Calculated volume per atom, formation energy, maximum zone-centre phonon frequency without LO shift and minimum optical phonon frequency of crystals of space group I-4

I run SevenNet-0 calculations in SevenNet for 8 crystals of space group I-4, and the table shows the resulting volume per atom, formation energy, maximum zone-centre phonon frequency without LO shift and minimum optical phonon frequency.

```
crystal      volume per atom (Å³)  formation energy (eV/atom)  max. phonon at Γ, no LO shift (cm⁻¹)  min. optical phonon at Γ (cm⁻¹)
HfSi2SnO8                    9.97                      −2.599                                851.61                            147.0
Ti2SiGeO8                    9.45                      −2.503                                834.23                            103.3
LiGeBO4                     10.36                      −2.136                                862.54                            217.2
ZnAgPO4                     14.32                      −1.638                                937.50                             49.4
InCu2BO4                    11.13                      −1.242                                813.29                            −67.2
ZnAgAsO4                    15.58                      −1.106                                769.51                             50.9
ZnAgSbO4                    17.11                      −1.025                                697.69                             51.2
CuAgHgSnTe4                 32.98                      −0.188                                156.86                             32.0
```

The maximum zone-centre phonon frequency without LO shift ranges from 156.86 cm⁻¹ for CuAgHgSnTe4 up to 937.50 cm⁻¹ for ZnAgPO4. The formation energy and the maximum zone-centre phonon frequency without LO shift mostly run against each other. A higher formation energy usually comes with a lower maximum zone-centre phonon frequency without LO shift. Against this tendency, ZnAgPO4 has a higher formation energy than HfSi2SnO8 (−1.638 eV/atom against −2.599 eV/atom) and yet a higher maximum zone-centre phonon frequency without LO shift (937.50 cm⁻¹ against 851.61 cm⁻¹). With one element going down a group (ZnAgPO4 937.50 cm⁻¹, ZnAgAsO4 769.51 cm⁻¹, ZnAgSbO4 697.69 cm⁻¹), the maximum zone-centre phonon frequency without LO shift falls step by step.

Keep in mind that the table gives imaginary phonon frequencies as negative values. A structure with such a frequency is not stable in this form.